**Calculated minimum direct gaps of crystals that contain germanium**

The table holds minimum direct gaps for 11 crystals that contain germanium. The values come from r2SCAN calculations run in GPAW. Structures had been relaxed with PBE before these calculations. No calculation lies behind the mean atomic mass. The formula fixes it.

```
crystal      structure  minimum direct gap (eV)  mean atomic mass (u)
Si4GeC5           P3m1                    3.508                    25
GeO2            P6_222                    3.701                    35
ZrGe3O8           C222                    2.830                    36
Ca6SiGeO2         Imm2                    0.437                    37
ZrGeO4            Cmmm                    1.804                    38
HfSi2Ge3N8          Pm                    2.758                    40
HfNb2GeO8           Cm                    1.991                    47
SiGe              Pnma                    0.520                    50
Si3Ge5            P3m1                    0.595                    56
Sc2GeTe2Se2       Imm2                    0.688                    82
Ge2PbSe3         P-3m1                    0.230                    98
```

The largest minimum direct gap in the table belongs to GeO2 (3.701 eV), the smallest to Ge2PbSe3 (0.230 eV). As a rule, a larger minimum direct gap goes with a lower mean atomic mass, though not in every case. HfNb2GeO8 goes against this: its minimum direct gap is larger than that of Ca6SiGeO2 (1.991 eV against 0.437 eV), yet its mean atomic mass is higher (47 u against 37 u). The trend fails for Sc2GeTe2Se2 and SiGe as well: although Sc2GeTe2Se2 has the larger minimum direct gap of the two (0.688 eV, compared with 0.520 eV for SiGe), its mean atomic mass of 82 u is higher than the 50 u of SiGe.